### Change in volume per atom and distance to the site's neighbours of antimony-doped crystals

Here we have 13 antimony-doped crystals, and for each of them the change in volume per atom and distance to the site's neighbours as calculated with PBEsol. The calculations were run in the unnamed code.

| crystal | crystal structure | defect | change in volume (%) | mean distance to neighbours (Å) |
|---|---|---|---|---|
| Ag4SnBi | F-43m | Sb-doped, cell of 24 atoms | -0.5 | 3.27 |
| MnCdTeSe | Cm | Sb-doped, cell of 32 atoms | 0.9 | 2.70 |
| WSi2 | I4/mmm | Sb-doped, cell of 48 atoms | 2.3 | 2.76 |
| Bi2SeO2 | I4/mmm | Sb-doped, cell of 25 atoms | 2.3 | 3.56 |
| In2Si2O7 | Fd-3m | Sb-doped, cell of 44 atoms | 4.2 | 1.98 |
| YSi2 | I4_1/amd | Sb-doped, cell of 54 atoms | 1.7 | 2.62 |
| MoP | WC type | Sb-doped, cell of 36 atoms | 2.7 | 2.60 |
| VO2 | P4_2/mnm | Sb-doped, cell of 24 atoms | 3.4 | 1.99 |
| Mo5Si3 | I4/mcm | Sb-doped, cell of 48 atoms | 1.4 | 2.66 |
| Co | hcp | Sb-doped, cell of 36 atoms | 2.1 | 2.55 |
| Si2Sn | Cm | Sb-doped, cell of 36 atoms | 0.0 | 2.66 |
| CdTe | P3_121 | Sb-doped, cell of 24 atoms | -0.2 | 2.75 |
| ScInSi2O7 | C2 | Sb-doped, cell of 33 atoms | 3.5 | 2.02 |

The distance to the site's neighbours and the change in volume per atom tend to run against each other. Where the distance to the site's neighbours is larger, the change in volume per atom is mostly smaller. The tendency does not always hold. For Sb-doped Bi2SeO2 the distance to the site's neighbours is 3.56 Å, for Sb-doped Si2Sn it is 2.66 Å. The change in volume per atom of Sb-doped Bi2SeO2 is 2.3 %, which is larger than the 0.0 % of Sb-doped Si2Sn. By distance to the site's neighbours alone, Sb-doped WSi2 (2.76 Å) and Sb-doped CdTe (2.75 Å) are hard to tell apart. Their changes in volume per atom, 2.3 % and -0.2 %, are clearly different. The largest distance to the site's neighbours in the table belongs to Sb-doped Bi2SeO2, at 3.56 Å, and the smallest to Sb-doped In2Si2O7, at 1.98 Å.